We compute the ionisation energy, mean nearest-neighbour distance and minimum direct gap of 16 films with (100) faces that contain oxygen with PBEsol, using the unnamed plane-wave code, and collect the results in the table.

| crystal | crystal structure | film | ionisation energy (eV) | mean nearest-neighbour distance (Å) | minimum direct gap (eV) |
|---|---|---|---|---|---|
| BeO(100) | P4_2/mnm | 11.5 Å | 6.98 | 1.58 | 5.90 |
| LiGeBO4(100) | I-4 | 6.8 Å | 5.80 | 1.60 | 2.49 |
| SiGeN2O(100) | P2_1 | 19.2 Å | 6.82 | 1.69 | 3.17 |
| HfSiO4(100) | Pmn2_1 | 6.0 Å | 7.15 | 1.75 | 3.96 |
| LaTaSiGeO8(100) | I-4m2 | 6.9 Å | 7.16 | 1.78 | 3.09 |
| SrCaO4(100) | I422 | 9.7 Å | 3.78 | 1.81 | 2.57 |
| TeO2(100) | P4_12_12 | 9.7 Å | 5.74 | 1.89 | 2.81 |
| AlIn2Cu3O6(100) | C2/m | 5.1 Å | 5.52 | 1.89 | 1.15 |
| GaInO3(100) | C2/m | 19.1 Å | 6.71 | 1.91 | 1.78 |
| ScTaO4(100) | Cmmm | 13.3 Å | 6.76 | 1.92 | 1.57 |
| ScHfTaO6(100) | P4_2nm | 7.2 Å | 7.64 | 1.95 | 3.46 |
| YTaO4(100) | P2_1 | 5.1 Å | 6.75 | 1.97 | 3.09 |
| Sr2GaSbO6(100) | I4/m | 5.5 Å | 5.36 | 1.99 | 2.13 |
| SrYCoO4(100) | I4mm | 3.7 Å | 3.19 | 2.00 | 0.37 |
| LaZnPO(100) | P4/nmm | 8.0 Å | 3.94 | 2.31 | 1.24 |
| Sr2Ca2Bi2O(100) | Imm2 | 9.6 Å | 2.97 | 2.69 | 0.27 |

The table places BeO(100) at the top in minimum direct gap, with 5.90 eV, and Sr2Ca2Bi2O(100) at the bottom, with 0.27 eV. A larger minimum direct gap tends to go with a higher ionisation energy in this set. One exception involves SrCaO4(100) and ScTaO4(100). The minimum direct gap of SrCaO4(100) is larger (2.57 eV against 1.57 eV), but its ionisation energy is lower (3.78 eV against 6.76 eV). The mean minimum direct gap reaches 1.33 eV among the 4 crystals that contain strontium and 2.81 eV among the rest.